We run PBEsol calculations in VASP on 9 crystals that contain gallium and collect their Young's modulus and minimum direct gap in the table below.

```
crystal                    Young's modulus (GPa)  minimum direct gap (eV)
Ga4Sb2AsP (Cm)                              95.0                    0.168
AlGa2In2As5 (Imm2)                          87.2                    0.193
GaB2P3 (I-4m2)                             241.7                    0.379
YMgGaSnN4 (Pm)                             120.4                    0.879
AlGa2Ag3S6 (P31c)                           77.9                    1.238
Ga2O3 (C2/m)                               190.7                    2.232
ScAl2GaN4 (Cm)                             206.6                    3.248
LaGaO3 (cubic perovskite)                  275.9                    3.562
Al2GaB3N6 (P31m)                           358.3                    3.966
```

The Young's modulus runs from 77.9 GPa for AlGa2Ag3S6 up to 358.3 GPa for Al2GaB3N6. If we compare any two crystals, the one with the higher Young's modulus most often has the larger minimum direct gap as well. Compare Ga4Sb2AsP with AlGa2Ag3S6. With 95.0 GPa against 77.9 GPa, Ga4Sb2AsP has the higher Young's modulus, yet its minimum direct gap of 0.168 eV comes out smaller than the 1.238 eV we find for AlGa2Ag3S6.